# Point defects in crystals that contain germanium: distance to the site's neighbours and maximum gap near the Fermi level

The table lists the distance to the site's neighbours and maximum gap near the Fermi level of 11 point defects in crystals that contain germanium. All values were calculated with PBEsol in GPAW.

<table>
<tr><th>crystal</th><th>crystal structure</th><th>defect</th><th>mean distance to neighbours (Å)</th><th>max. gap near the Fermi level (eV)</th></tr>
<tr><td>GeSn3O8</td><td>Immm</td><td>F-doped, cell of 24 atoms</td><td>2.19</td><td>0.514</td></tr>
<tr><td>Na2Ge3P3</td><td>C2/m</td><td>Te-doped, cell of 48 atoms</td><td>2.70</td><td>0.956</td></tr>
<tr><td>SiGe</td><td>Pmma</td><td>P-doped, cell of 32 atoms</td><td>2.38</td><td>0.280</td></tr>
<tr><td>CrGeTe3</td><td>–</td><td>16.7% Al, sheet</td><td>2.80</td><td>0.389</td></tr>
<tr><td>Si3Ge3As2P4</td><td>–</td><td>Se-doped, sheet, cell of 36 atoms</td><td>2.45</td><td>1.295</td></tr>
<tr><td>GeS2</td><td>–</td><td>8.33% Ga, sheet</td><td>2.31</td><td>1.449</td></tr>
<tr><td>SiGe2</td><td>C2/m</td><td>8.33% Al</td><td>2.44</td><td>0.347</td></tr>
<tr><td>Si2Ge</td><td>Pm</td><td>Sb-doped, cell of 24 atoms</td><td>2.59</td><td>0.265</td></tr>
<tr><td>Si5Ge</td><td>Imm2</td><td>20% As</td><td>2.42</td><td>0.455</td></tr>
<tr><td>GeO2</td><td>rutile</td><td>F-doped, cell of 24 atoms</td><td>2.08</td><td>0.881</td></tr>
<tr><td>ZnCu2GeSe4</td><td>I-4</td><td>Al-doped, cell of 32 atoms</td><td>2.43</td><td>0.219</td></tr>
</table>

There is no clear trend between the distance to the site's neighbours and the maximum gap near the Fermi level among these crystals. Se-doped Si3Ge3As2P4 and Al-doped ZnCu2GeSe4 have nearly the same distance to the site's neighbours, 2.45 Å and 2.43 Å. Their maximum gap near the Fermi level differs clearly: 1.295 eV against 0.219 eV.